# The formation energy and lattice parameter a of crystals of space group P4mm that contain platinum as calculated

Here we gather the calculated formation energy and lattice parameter a of 11 crystals of space group P4mm that contain platinum. Every value was obtained with LDA using VASP.

```
crystal	formation energy (eV/atom)	a (Å)
Fe3Ni3Pt2	-0.0779	3.5812
Co3Ni3Pt2	-0.0514	3.5652
NbCuPtRu	-0.2603	3.1926
PdPtRuSi3	-0.4048	2.9766
PdPtIrSi3	-0.3056	2.9635
Fe3CoNiPt	0.0645	2.9406
NbAlPtRu	-0.6455	2.8829
Cu3Ag2Pt	-0.0027	2.7798
AgAu3PtIr	0.1076	2.7776
NbPtIrRu	-0.2019	2.7226
TiNb2Cu6Pt	-0.0827	2.7185
```

No clear trend emerges when the lattice parameter a is set against the formation energy for the crystals listed here. The lattice parameter a ranges from 2.7185 Å for TiNb2Cu6Pt up to 3.5812 Å for Fe3Ni3Pt2, so these two crystals mark the smallest and the largest lattice parameter a in the table. Averaged over the 3 crystals that contain nickel, the lattice parameter a comes to 3.3623 Å. The remaining crystals give a mean of 2.8768 Å.